Crystals of three elements and their calculated density, density of states near the Fermi level and mean nearest-neighbour distance

For 15 crystals of three elements, the density, density of states near the Fermi level and mean nearest-neighbour distance given below were calculated at the revTPSS level using VASP 6.6.1. The values of mean atomic mass derive from the composition, not from the calculations.

```
crystal          structure  density (g/cm³)  DOS within 0.2 eV of the Fermi level (states/eV per atom)  mean atomic mass (u)  mean nearest-neighbour distance (Å)
LaIr3Si2            P6/mmm             12.9                                                        0.3                   129                                 2.57
ZrPtGe2             Pmc2_1             10.4                                                        0.5                   108                                 2.60
Hf2CN               P4/mmm             13.4                                                        0.2                    96                                 2.28
CoPtSi        half-Heusler             11.6                                                        0.5                    94                                 2.36
BePbAs2                R3m              6.5                                                        0.1                    92                                 2.42
TaNbN2              P4/mmm             11.6                                                        0.4                    75                                 2.21
Ta2VC3               P-3m1             12.0                                                        0.4                    75                                 2.17
TaNbC2              P4/mmm             11.1                                                        0.3                    74                                 2.23
ZrRuSi               P-62m              7.8                                                        0.5                    73                                 2.57
Ti2TaSi2            P4/mbm              7.4                                                        0.4                    67                                 2.49
Mg2ZnPd             P4/mmm              5.6                                                        0.3                    55                                 2.75
Ni4Si3Ge                R3              7.1                                                        0.3                    49                                 2.36
SrNbO3    cubic perovskite              5.7                                                        0.2                    46                                 2.19
CoNiB                 Fmmm              8.5                                                        0.8                    43                                 2.10
Ti2VC3               P-3m1              5.2                                                        0.3                    30                                 2.12
```

Of all entries, the density is highest for Hf2CN, at 13.4 g/cm³, and lowest for Ti2VC3, at 5.2 g/cm³. Crystals with a higher density tend to have a higher mean atomic mass as well. The tendency does not hold for Ta2VC3 and ZrPtGe2. Although Ta2VC3 has a higher density (12.0 g/cm³, against 10.4 g/cm³ for ZrPtGe2), its mean atomic mass of 75 u is lower than the 108 u of ZrPtGe2. That ZrPtGe2 is less dense than Ta2VC3 while having heavier atoms is explained by the volume per atom alone. It amounts to 17.252 Å³ for ZrPtGe2, whereas Ta2VC3 has 10.373 Å³. CoNiB and BePbAs2 also do not follow the trend. The density is higher for CoNiB (8.5 g/cm³) than for BePbAs2 (6.5 g/cm³), while the mean atomic mass of CoNiB (43 u) is lower than that of BePbAs2 (92 u). The atoms of BePbAs2 take up more room than those of CoNiB, at 23.517 Å³ against 8.398 Å³ per atom. This accounts for the lower density of BePbAs2, even though its atoms are heavier on average.